Nickel vacancies: calculated density of states near the Fermi level and outward shift of the neighbours

For 10 nickel vacancies, the density of states near the Fermi level and outward shift of the neighbours were calculated with the unnamed plane-wave code at the PBEsol level. The results are given in the table.

| crystal | crystal structure | defect | DOS within 0.4 eV of the Fermi level (states/eV per atom) | mean outward shift of neighbours (Å) |
|---|---|---|---|---|
| NiPtSi2 | Pmc2_1 | Ni vacancy, cell of 31 atoms | 0.3 | -0.065 |
| NiB | Cmcm | Ni vacancy, cell of 23 atoms | 0.3 | -0.009 |
| Al7Ni | C2/m | Ni vacancy, cell of 31 atoms | 0.4 | 0.039 |
| Ni2Cu7 | P-31m | Ni vacancy, cell of 26 atoms | 0.6 | -0.015 |
| Ni3S4 | Fd-3m | Ni vacancy (4-fold site), cell of 27 atoms | 0.6 | 0.044 |
| NiTe | NiAs type | Ni vacancy, cell of 31 atoms | 0.6 | -0.005 |
| FeNiP | P-62m | Ni vacancy, cell of 26 atoms | 0.7 | -0.111 |
| TiAlNi2 | Heusler | Ni vacancy, cell of 31 atoms | 0.8 | -0.047 |
| VNi2 | Immm | Ni vacancy, cell of 26 atoms | 0.9 | -0.021 |
| TaNi5 | F-43m | Ni vacancy (16-fold site), cell of 23 atoms | 0.9 | 0.005 |

Within this table, the outward shift of the neighbours shows no recognisable trend with the density of states near the Fermi level.